## A table of maximum atomic spin moments for crystals that contain nitrogen

The table below collects the maximum atomic spin moments for 8 crystals that contain nitrogen, computed with LAK in VASP. Before any of these calculations, the crystal structures had been relaxed with PBEsol, which is another method. One column doesn't come from the calculations at all. The mean atomic mass follows directly from each formula.

| crystal | mean atomic mass (u) | max. spin moment of an atom (μB) |
|---|---|---|
| Ti3CrMo2N6 (P-6) | 39.29 | 1.7 |
| CrMoN2 (R-3m) | 43.99 | 2.8 |
| CrWCN (I-4m2) | 65.46 | 2.7 |
| MnCdSn2P2N2 (P3m1) | 61.84 | 3.1 |
| TiSiN (Pmn2_1) | 29.99 | 0.8 |
| ZrTi3CrN5 (Cm) | 35.69 | 2.6 |
| Fe4N (Pm-3m) | 47.48 | 3.0 |
| Mg4OsN4 (P-43m) | 38.16 | 0.8 |

Most of the time, the crystal with the higher mean atomic mass is also the one with the larger maximum atomic spin moment. Not every pair fits. With 65.46 u, CrWCN has a higher mean atomic mass than Fe4N (47.48 u), and still its maximum atomic spin moment of 2.7 μB is smaller than that of Fe4N, 3.0 μB.